# Computed density and lattice parameter a of selected crystals with the Heusler structure

Below are the density and lattice parameter a of 9 crystals with the Heusler structure. They were calculated, not measured. The method was MACE-MPA-0, and the program was MACE 0.3.16. The column of mean atomic mass was not calculated. It is derived from each formula.

```
crystal,mean atomic mass (u),density (g/cm³),a (Å)
LuInAu2,170.93,13.73,6.916
MnAu2Sn,141.90,12.48,6.710
Cd2RhW,127.89,12.10,6.549
LiIn2Ir,107.20,10.16,6.545
LiGa2Ir,84.65,10.06,6.068
LaCeMg2,81.91,4.57,7.811
InNi2Ge,76.21,8.72,6.147
LiPd2Ge,73.10,8.54,6.104
LiAl2Ir,63.28,7.69,6.025
```

Where the lattice parameter a is larger, the mean atomic mass is mostly higher too. LaCeMg2 and Cd2RhW go against this tendency. LaCeMg2 has the larger lattice parameter a, 7.811 Å against 6.549 Å. Yet its mean atomic mass is lower, 81.91 u against 127.89 u.